## Calculated shear modulus, basal-plane Drude plasma energy and c-axis product of resistivity and mean free path of crystals of space group P3m1

This table gives the shear modulus, basal-plane Drude plasma energy and c-axis product of resistivity and mean free path of 16 crystals of space group P3m1 as calculated with PBEsol in the unnamed code.

```
crystal    shear modulus (GPa)  basal-plane Drude plasma energy (eV)  c-axis product of resistivity and mean free path (×10⁻¹⁶ Ω m²)
Hf2WCN2                  182.8                                 4.549                                                           41.35
Al3CuPt                   74.9                                 5.630                                                           19.39
CuAuPdSn2                 16.9                                 6.497                                                           18.96
Hf2NbC2N                 192.3                                 5.141                                                           18.36
TaMoAsC                  140.1                                 2.714                                                           17.94
TiMoGe                    24.9                                 3.174                                                           17.72
HfWN                     138.1                                 4.894                                                           12.46
AlWC2                     64.3                                 3.362                                                           12.40
ZrHfRuN3                 165.8                                 4.576                                                           10.10
InAu2SnSb                  6.6                                 7.400                                                            9.93
Ti2MoCN2                 185.2                                 6.097                                                            9.22
AlCuAg                    39.0                                 7.363                                                            9.12
ZrHfTiN3                 171.5                                 6.974                                                            8.73
HfTa2CN2                 173.7                                 8.246                                                            7.47
NiIrRu2                  153.4                                 7.001                                                            6.61
HfRuN                     67.3                                 3.914                                                            6.27
```

Between the shear modulus and the c-axis product of resistivity and mean free path, no consistent trend can be seen here. Although Hf2WCN2 (182.8 GPa) and Ti2MoCN2 (185.2 GPa) hardly differ in shear modulus, the c-axis product of resistivity and mean free path is 41.35 ×10⁻¹⁶ Ω m² for the first and 9.22 ×10⁻¹⁶ Ω m² for the second.

For the 8 crystals that contain nitrogen, the shear modulus averages 159.6 GPa. The others average 65.0 GPa. In the shear modulus column, the top value is found for Hf2NbC2N and the bottom value for InAu2SnSb, 192.3 GPa and 6.6 GPa respectively.